Calculations with PBEsol in VASP 6.6.1 give the formation energy and maximum zone-centre phonon frequency without LO shift of the 12 crystals of space group P6_3/mmc listed below. No calculation enters the mean atomic mass, which is fixed by the formula of each crystal.

| crystal | formation energy (eV/atom) | mean atomic mass (u) | max. phonon at Γ, no LO shift (cm⁻¹) |
|---|---|---|---|
| Co2Mo | −0.0270 | 71.3 | 420.30 |
| LiGePb | −0.0549 | 95.6 | 295.68 |
| Zr2RuC | −0.5036 | 73.9 | 534.67 |
| Nb2SiS | −0.6197 | 61.5 | 400.29 |
| RbAuTe | −0.6291 | 136.7 | 117.58 |
| AgBiO2 | −0.7701 | 87.2 | 601.70 |
| Zr2GaC | −0.8016 | 66.0 | 579.41 |
| Ti3GeC2 | −0.9408 | 40.0 | 678.12 |
| KNbS2 | −1.2835 | 49.0 | 414.47 |
| CaHCl | −1.5083 | 25.5 | 1090.65 |
| ScInCd2O5 | −1.8348 | 51.6 | 613.14 |
| NaNbO2 | −2.3597 | 37.0 | 685.05 |

Crystals with a higher formation energy mostly have a higher mean atomic mass as well. Co2Mo and RbAuTe go against the tendency. With −0.0270 eV/atom against −0.6291 eV/atom, the formation energy of Co2Mo is higher, while its mean atomic mass, 71.3 u, is lower than that of RbAuTe, 136.7 u. The trend also fails for Nb2SiS relative to AgBiO2. Although its formation energy is higher (−0.6197 eV/atom versus −0.7701 eV/atom), Nb2SiS has a mean atomic mass of 61.5 u, which is lower than the 87.2 u of AgBiO2. A mean formation energy of −1.6549 eV/atom holds for the 3 crystals that contain oxygen, against −0.7076 eV/atom for the rest.